Crystals that contain sulfur: band gaps

For 8 crystals that contain sulfur, band gaps were calculated with LDA using GPAW 26.7.0. The results are listed below. Structural relaxation was done separately, with r2SCAN+D3(BJ), before these runs. Mean atomic mass comes directly from the chemical formula, not from the calculations.

| crystal | mean atomic mass (u) | band gap (eV) |
|---|---|---|
| In2SeS (P-6m2) | 85.2 | 0.343 |
| Ga3In5Se5S3 (Pm) | 79.6 | 0.461 |
| SnSeS (P2/m) | 76.6 | 0.657 |
| As4TeSeS4 (Imm2) | 63.4 | 1.395 |
| WS3 (P4/ncc) | 70.0 | 0.914 |
| Sn2Se3S (P2/m) | 84.4 | 0.616 |
| Re2W2Se7S (P3m1) | 110.4 | 0.000 |
| HfTiTeSe2S (P3m1) | 90.7 | 0.000 |

In most pairs of crystals, the one with the larger band gap has the lower mean atomic mass. Sn2Se3S and Ga3In5Se5S3 do not fit this pattern. Band gap is larger for Sn2Se3S (0.616 eV against 0.461 eV), while its mean atomic mass is higher (84.4 u against 79.6 u).